The heat capacity at 300 K, Grüneisen parameter and band gap given here for 6 crystals that contain sodium are results of PBEsol calculations carried out with Quantum ESPRESSO.

<table>
<tr><th>crystal</th><th>structure</th><th>isobaric heat capacity at 300 K (J/(K·mol of atoms))</th><th>Grüneisen parameter at 300 K</th><th>band gap (eV)</th></tr>
<tr><td>KNa3Cl4</td><td>Pm-3m</td><td>25.8</td><td>1.823</td><td>4.737</td></tr>
<tr><td>KNa3Br4</td><td>Pm-3m</td><td>26.1</td><td>1.814</td><td>3.915</td></tr>
<tr><td>Na4IBr3</td><td>Pm-3m</td><td>26.1</td><td>1.800</td><td>3.877</td></tr>
<tr><td>NaCl</td><td>rock salt</td><td>25.3</td><td>1.644</td><td>4.995</td></tr>
<tr><td>Na3P</td><td>P6_3/mmc</td><td>24.7</td><td>1.419</td><td>0.432</td></tr>
<tr><td>NaAlSi</td><td>P4/nmm</td><td>23.3</td><td>1.306</td><td>0.000</td></tr>
</table>

A band gap of 4.995 eV is calculated for NaCl, the largest value in the table. The smallest, 0.000 eV, belongs to NaAlSi. Crystals with a larger band gap tend to have a larger Grüneisen parameter as well. This does not hold for NaCl and KNa3Br4. The band gap of NaCl is larger, 4.995 eV against 3.915 eV, while its Grüneisen parameter is smaller, 1.644 against 1.814.